# Mean nearest-neighbour distance and lattice parameter b in crystals of space group Pmmm that contain silicon

Calculations with LDA in Quantum ESPRESSO gave the mean nearest-neighbour distance and lattice parameter b of 6 crystals of space group Pmmm that contain silicon. The table shows the results.

\begin{tabular}{lrr}
\hline
crystal & mean nearest-neighbour distance (Å) & b (Å) \\
\hline
CoNi3Si8 & 2.29 & 5.2970 \\
TiVSi2 & 2.52 & 3.7376 \\
HfVSi2 & 2.61 & 3.8387 \\
HfTaSi2 & 2.62 & 3.7611 \\
ZrVSi2 & 2.62 & 3.8637 \\
ZrNbSi2 & 2.64 & 3.7788 \\
\hline
\end{tabular}

In this set, the lattice parameter b does not follow the mean nearest-neighbour distance in any clear way. CoNi3Si8 has the largest lattice parameter b in the table, 5.2970 Å. TiVSi2 has the smallest, 3.7376 Å.